**Calculated densities of states near the Fermi level of crystals of four elements**

In this example, 12 crystals of four elements are compared. Their densities of states near the Fermi level were calculated with PBE, using FLEUR. The column of mean atomic mass was not produced by the calculations. It is simply worked out from the formula.

<table>
<tr><th>crystal</th><th>structure</th><th>DOS within 0.2 eV of the Fermi level (states/eV per atom)</th><th>mean atomic mass (u)</th></tr>
<tr><td>FeCoNiPt</td><td>Pmmm</td><td>0.70</td><td>92.1</td></tr>
<tr><td>BaNi2GeSn</td><td>I4mm</td><td>0.67</td><td>89.2</td></tr>
<tr><td>CdNiPCl</td><td>I-4m2</td><td>0.65</td><td>59.4</td></tr>
<tr><td>HfTi2MoSi4</td><td>Pmm2</td><td>0.64</td><td>60.3</td></tr>
<tr><td>Al3FeNi3Ag</td><td>P4mm</td><td>0.63</td><td>52.6</td></tr>
<tr><td>LiZnFe2As2</td><td>P4mm</td><td>0.54</td><td>55.6</td></tr>
<tr><td>Al3Cu3WMo</td><td>Pmm2</td><td>0.52</td><td>68.9</td></tr>
<tr><td>BaNiCuSb2</td><td>I-4m2</td><td>0.43</td><td>100.6</td></tr>
<tr><td>Ti2Ta2CN3</td><td>Pmm2</td><td>0.40</td><td>64.0</td></tr>
<tr><td>Cd2AuPtGe2</td><td>R-3m</td><td>0.34</td><td>127.0</td></tr>
<tr><td>Hf2NbC2N</td><td>I4mm</td><td>0.29</td><td>81.3</td></tr>
<tr><td>AlInAs2N4</td><td>P3m1</td><td>0.11</td><td>43.5</td></tr>
</table>

If the mean atomic mass and the density of states near the Fermi level of the crystals are compared, no clear pattern is found. Of all crystals in the table, FeCoNiPt has the highest density of states near the Fermi level, 0.70 states/eV per atom, while AlInAs2N4 has the lowest density of states near the Fermi level, 0.11 states/eV per atom. A mean density of states near the Fermi level of 0.27 states/eV per atom is found for the 3 crystals that contain nitrogen, and one of 0.57 states/eV per atom for all the others.